Crystals of space group P4/mmm and their calculated net spin moment per atom and mean nearest-neighbour distance

We take 9 crystals of space group P4/mmm and compare their net spin moment per atom and mean nearest-neighbour distance, calculated with PBE using the unnamed plane-wave code.

```json
[
  {"crystal": "FePt3", "net moment per atom (μB)": 0.000, "mean nearest-neighbour distance (Å)": 2.758},
  {"crystal": "Mn2PdIr", "net moment per atom (μB)": 0.000, "mean nearest-neighbour distance (Å)": 2.664},
  {"crystal": "Ti2MnFe", "net moment per atom (μB)": 0.138, "mean nearest-neighbour distance (Å)": 2.571},
  {"crystal": "HfRuPb2O6", "net moment per atom (μB)": 0.198, "mean nearest-neighbour distance (Å)": 2.182},
  {"crystal": "Ca4Mn2In2O11", "net moment per atom (μB)": 0.316, "mean nearest-neighbour distance (Å)": 2.076},
  {"crystal": "CoNi2Cu4Pt", "net moment per atom (μB)": 0.320, "mean nearest-neighbour distance (Å)": 2.546},
  {"crystal": "MnCoNiPt", "net moment per atom (μB)": 1.315, "mean nearest-neighbour distance (Å)": 2.539},
  {"crystal": "Fe7CoN2", "net moment per atom (μB)": 1.880, "mean nearest-neighbour distance (Å)": 2.042},
  {"crystal": "MnFe7N2", "net moment per atom (μB)": 2.046, "mean nearest-neighbour distance (Å)": 2.053}
]
```

Ca4Mn2In2O11 and CoNi2Cu4Pt match in net spin moment per atom, 0.316 μB to 0.320 μB, yet differ clearly in mean nearest-neighbour distance, 2.076 Å to 2.546 Å. Net spin moment per atom and mean nearest-neighbour distance roughly move against each other: where the net spin moment per atom is larger, the mean nearest-neighbour distance is mostly smaller. Take CoNi2Cu4Pt and HfRuPb2O6: the net spin moment per atom is larger for CoNi2Cu4Pt (0.320 μB against 0.198 μB), but the mean nearest-neighbour distance is larger (2.546 Å against 2.182 Å). Split the table: the 3 crystals that contain cobalt average 1.172 μB in net spin moment per atom, the remaining ones 0.450 μB.